# Density, maximum zone-centre phonon frequency without LO shift and mean nearest-neighbour distance of crystals of space group Ima2

Calculated values of density, maximum zone-centre phonon frequency without LO shift and mean nearest-neighbour distance for 19 crystals of space group Ima2 follow. Method: PET-OMat-S. Program: UPET. Mean atomic masses follow from the formulas, not from the calculations.

```
crystal    density (g/cm³)  mean atomic mass (u)  max. phonon at Γ, no LO shift (cm⁻¹)  mean nearest-neighbour distance (Å)
Cs2BaSi4              3.40                    74                                482.82                               2.8869
GaInTeSe              5.48                    98                                203.85                               2.8495
In2TeS                5.27                    97                                283.13                               2.8251
K2BaSi4               2.50                    47                                490.66                               2.8072
CsNaGeAs2             3.51                    76                                253.96                               2.7911
RbNaGeAs2             3.32                    66                                256.92                               2.7816
BaNa2Si4              2.62                    42                                486.70                               2.7147
BaCeNCl3              4.18                    66                                607.60                               2.6767
HfNbSi                9.48                   100                                366.72                               2.6666
BaLi2Si4              2.65                    38                                487.91                               2.6252
HfMoSi               10.16                   101                                383.02                               2.6174
HfWSi                13.16                   130                                400.82                               2.6129
FePdB                 8.99                    58                                405.66                               2.2095
FeNiB                 7.78                    42                                501.82                               2.1351
MnFeB                 7.63                    41                                584.03                               2.1261
CoNiB                 8.19                    43                                504.96                               2.1186
CoPtB                13.65                    88                                520.16                               2.0938
MgSnN2                4.10                    43                                747.59                               2.0372
ZnGeN2                4.98                    42                                825.70                               1.8748
```

The maximum zone-centre phonon frequency without LO shift ranges from 203.85 cm⁻¹ for GaInTeSe to 825.70 cm⁻¹ for ZnGeN2. As a rule, the mean nearest-neighbour distance is smaller where the maximum zone-centre phonon frequency without LO shift is higher. K2BaSi4 is an exception: its maximum zone-centre phonon frequency without LO shift is higher than that of HfMoSi (490.66 cm⁻¹ against 383.02 cm⁻¹), yet its mean nearest-neighbour distance is larger (2.8072 Å against 2.6174 Å). Averaged over the 3 crystals that contain nitrogen, the maximum zone-centre phonon frequency without LO shift is 726.96 cm⁻¹. Over the others it is 413.32 cm⁻¹.